## Fermi velocity and density of states near the Fermi level for crystals of three elements

Below are the Fermi velocity and density of states near the Fermi level of 9 crystals of three elements. These were computed, not measured. We used WC as run in Quantum ESPRESSO 7.5. A prior relaxation with r2SCAN supplied the crystal structures. The mean atomic mass in the table followed directly from each formula.

```
crystal  structure  mean Fermi velocity (×10⁵ m/s)  DOS within 0.2 eV of the Fermi level (states/eV per atom)  mean atomic mass (u)
InCd2Pd      F-43m                           11.23                                                        0.3                   112
AlWMo2        P2/m                            4.11                                                        0.7                   101
LiMgH2      P4/mmm                            6.52                                                        0.2                     8
ZrTiSi2       Pmmm                            4.54                                                        0.5                    49
SiGe2C        P3m1                            4.40                                                        0.2                    46
TaVRu2      P4/mmm                            3.47                                                        1.0                   109
ZrWC2         Pmm2                            2.92                                                        0.8                    75
HgPbTe2       R-3m                            6.50                                                        0.4                   166
FeCo2Pb    Heusler                            1.79                                                        1.3                    95
```

The highest Fermi velocity belonged to InCd2Pd. It came to 11.23 ×10⁵ m/s. The lowest belonged to FeCo2Pb, at 1.79 ×10⁵ m/s. A higher Fermi velocity generally went with a lower density of states near the Fermi level. This was a tendency, not a strict rule. HgPbTe2 went against this. Its Fermi velocity was higher than that of SiGe2C (6.50 ×10⁵ m/s against 4.40 ×10⁵ m/s). Yet its density of states near the Fermi level was higher: 0.4 states/eV per atom against 0.2 states/eV per atom.